## Calculated electron affinity and minimum direct gap for films with (010) faces

Below are 8 films with (010) faces with their electron affinity and minimum direct gap. All values were calculated with optB88-vdW using VASP 6.6.1. The crystal structures had been relaxed beforehand with PBEsol.

| crystal | crystal structure | film | electron affinity (eV) | minimum direct gap (eV) |
|---|---|---|---|---|
| In3As2P(010) | Imm2 | 19.2 Å | 4.63 | 0.5 |
| Sn2TeS(010) | Cm | 8.5 Å | 4.05 | 0.8 |
| Ge5Te2Se2S(010) | Cm | 8.0 Å | 4.28 | 0.8 |
| GeSnTeSe(010) | R3m | 4.2 Å | 4.09 | 0.9 |
| AlGa2As3(010) | Imm2 | 18.1 Å | 4.38 | 1.1 |
| Al2In3SbAs4(010) | Cm | 8.5 Å | 4.16 | 1.1 |
| Sc2InN3(010) | Immm | 9.1 Å | 3.13 | 1.4 |
| AlBN2(010) | Cm | 8.2 Å | 3.07 | 2.0 |

In3As2P(010) has the largest electron affinity (4.63 eV), while AlBN2(010) has the smallest electron affinity (3.07 eV). The electron affinity and the minimum direct gap broadly run in opposite directions: crystals with a larger electron affinity generally have a smaller minimum direct gap. Compare AlGa2As3(010) with Sn2TeS(010): the electron affinity is 4.38 eV against 4.05 eV, so larger for AlGa2As3(010), while the minimum direct gap of AlGa2As3(010) is larger, 1.1 eV against 0.8 eV. Of the entries, 3 contain arsenic. Their mean electron affinity is 4.39 eV, compared with 3.72 eV for the others.